### Computed mean nearest-neighbour distance and surface energy across films with (11-20) faces

The mean nearest-neighbour distance and surface energy of 16 films with (11-20) faces were computed in MACE at the MACE-MPA-0 level and are listed here.

<table>
<tr><th>crystal</th><th>crystal structure</th><th>film</th><th>mean nearest-neighbour distance (Å)</th><th>surface energy (J/m²)</th></tr>
<tr><td>LiTaO3(11-20)</td><td>R3c</td><td>5.1 Å</td><td>1.88</td><td>0.9</td></tr>
<tr><td>MgZnCdO3(11-20)</td><td>P3m1</td><td>10.1 Å</td><td>1.99</td><td>0.8</td></tr>
<tr><td>La2ScAlO6(11-20)</td><td>R-3</td><td>8.3 Å</td><td>2.01</td><td>1.0</td></tr>
<tr><td>Ga2PN(11-20)</td><td>P3m1</td><td>5.3 Å</td><td>2.02</td><td>0.5</td></tr>
<tr><td>LaAgO2(11-20)</td><td>R-3m</td><td>7.7 Å</td><td>2.13</td><td>0.7</td></tr>
<tr><td>ZrNbN2(11-20)</td><td>P-6m2</td><td>6.1 Å</td><td>2.14</td><td>2.1</td></tr>
<tr><td>AlNi(11-20)</td><td>P3m1</td><td>4.1 Å</td><td>2.38</td><td>1.6</td></tr>
<tr><td>Co2Pd(11-20)</td><td>CdI2 type</td><td>6.6 Å</td><td>2.42</td><td>1.8</td></tr>
<tr><td>GaCuPtAs(11-20)</td><td>P3m1</td><td>3.8 Å</td><td>2.47</td><td>0.7</td></tr>
<tr><td>Al2AsP(11-20)</td><td>R-3m</td><td>9.1 Å</td><td>2.48</td><td>0.7</td></tr>
<tr><td>Cd2SnPb2S5(11-20)</td><td>R3m</td><td>6.0 Å</td><td>2.63</td><td>0.3</td></tr>
<tr><td>Ti(11-20)</td><td>P6/mmm</td><td>9.0 Å</td><td>2.66</td><td>1.8</td></tr>
<tr><td>GaInSb2(11-20)</td><td>R3m</td><td>6.7 Å</td><td>2.71</td><td>0.4</td></tr>
<tr><td>CdSnSb2(11-20)</td><td>R3m</td><td>7.1 Å</td><td>2.83</td><td>0.3</td></tr>
<tr><td>Zr(11-20)</td><td>hcp</td><td>4.8 Å</td><td>3.01</td><td>1.6</td></tr>
<tr><td>ThPb(11-20)</td><td>R-3m</td><td>3.5 Å</td><td>3.25</td><td>0.9</td></tr>
</table>

Across the table, the mean nearest-neighbour distance says little about the surface energy. Split by whether they contain cadmium, the crystals differ in mean surface energy: 0.5 J/m² for those 3, 1.1 J/m² for the others.